Minimum direct gap and electron affinity of sheets that contain tellurium

This table covers 13 sheets that contain tellurium. For each crystal it gives the minimum direct gap and electron affinity. The values come from calculations with rev-vdW-DF2 in CP2K.

```
crystal,form,minimum direct gap (eV),electron affinity (eV)
Bi2TeSe2,3 layers,0.536,5.357
WTeS,2 layers,1.514,4.835
BiSbTe3,2 layers,0.515,4.660
SnSb2Te4,2 layers,0.379,4.388
MoTe2,3 layers,0.982,4.024
WMoTe4,3 layers,0.952,3.926
MoTeSe,single layer,1.247,3.829
WTe2,3 layers,0.964,3.779
Sn2TeSe,single layer,0.594,3.657
Ge2TeSe,single layer,0.784,3.643
AlCuSb4Te8,single layer,0.474,3.492
GeTe,single layer,0.969,3.440
WTeSe,4 layers,0.697,3.362
```

In this table the electron affinity and the minimum direct gap show no clear relation. WTeS has the largest minimum direct gap, with 1.514 eV. SnSb2Te4 has the smallest, with 0.379 eV. The mean minimum direct gap is 0.456 eV for the 3 crystals that contain antimony. It is 0.924 eV for the others.